## Films with (11-20) faces: electron affinity, surface energy, band gap and ionisation energy

For 11 films with (11-20) faces, the electron affinity, surface energy, band gap and ionisation energy were calculated with PBE in GPAW, and the results are collected in the table.

```
crystal,crystal structure,film,electron affinity (eV),surface energy (J/m²),band gap (eV),ionisation energy (eV)
HgCdTe2(11-20),P3m1,11.7 Å,4.27,0.13,0.922,5.194
Zn2CdHgS4(11-20),P3m1,8.0 Å,4.31,0.24,1.690,6.000
ZnS(11-20),P6_3mc,3.8 Å,3.24,0.31,2.984,6.227
MgCdSeS(11-20),R3m,4.2 Å,3.65,0.33,2.594,6.242
CdS(11-20),NiAs type,15.3 Å,4.94,0.34,1.056,5.996
AlGaInSb3(11-20),P3m1,9.0 Å,3.92,0.41,0.767,4.685
Al2Ga3As5(11-20),R3m,8.1 Å,4.02,0.61,1.115,5.136
AlCuNCl(11-20),P3m1,9.7 Å,3.79,0.73,1.358,5.147
BeGeAsP(11-20),R3m,7.6 Å,4.77,0.75,0.352,5.118
ZnSnN2(11-20),R3m,8.5 Å,4.95,1.17,0.176,5.128
MgSiO3(11-20),R-3,7.2 Å,3.23,1.28,3.391,6.621
```

The largest band gap in the table belongs to MgSiO3(11-20) (3.391 eV), the smallest to ZnSnN2(11-20) (0.176 eV). Crystals with a higher ionisation energy tend to have a larger band gap as well. The trend does not hold everywhere. Compared with Al2Ga3As5(11-20), HgCdTe2(11-20) has a higher ionisation energy (5.194 eV against 5.136 eV), but its band gap is smaller (0.922 eV against 1.115 eV). Taking the 4 crystals that contain sulfur as a group, their mean band gap is 2.081 eV. The remaining crystals average 1.154 eV.